For this table we took 10 crystals that contain indium and ran LDA calculations in GPAW to get their volume per atom, band gap and effective hole mass.

<table>
<tr><th>crystal</th><th>structure</th><th>volume per atom (Å³)</th><th>band gap (eV)</th><th>hole mass (mₑ)</th></tr>
<tr><td>In2SeS</td><td>Pmn2_1</td><td>23.4</td><td>0.42</td><td>0.26</td></tr>
<tr><td>InAlN2</td><td>P3m1</td><td>12.5</td><td>1.10</td><td>0.46</td></tr>
<tr><td>Al2InP2N</td><td>I-4m2</td><td>17.2</td><td>0.34</td><td>0.20</td></tr>
<tr><td>AlInCdSe4</td><td>I-4</td><td>25.4</td><td>1.33</td><td>0.29</td></tr>
<tr><td>AlGaIn2O6</td><td>P-6m2</td><td>11.0</td><td>1.92</td><td>1.81</td></tr>
<tr><td>GaInP2</td><td>Pmc2_1</td><td>22.2</td><td>0.98</td><td>0.20</td></tr>
<tr><td>In4AsP3</td><td>I-42m</td><td>25.3</td><td>0.35</td><td>0.07</td></tr>
<tr><td>AlInO3</td><td>R-3c</td><td>9.7</td><td>2.33</td><td>1.60</td></tr>
<tr><td>GaInSe2</td><td>P6_3mc</td><td>25.6</td><td>0.38</td><td>0.12</td></tr>
<tr><td>Ga3InP4</td><td>I-42m</td><td>21.1</td><td>1.32</td><td>0.20</td></tr>
</table>

Of all the crystals, AlGaIn2O6 had the largest effective hole mass, 1.81 mₑ, and In4AsP3 had the smallest effective hole mass, 0.07 mₑ. Crystals whose effective hole mass was larger usually had a band gap that was larger as well, with some exceptions. One exception was In2SeS against Ga3InP4. In2SeS had the larger effective hole mass (0.26 mₑ against 0.20 mₑ), yet its band gap was smaller, 0.42 eV against 1.32 eV. The 5 crystals that contain aluminium had a mean effective hole mass of 0.87 mₑ, compared with 0.17 mₑ for the others.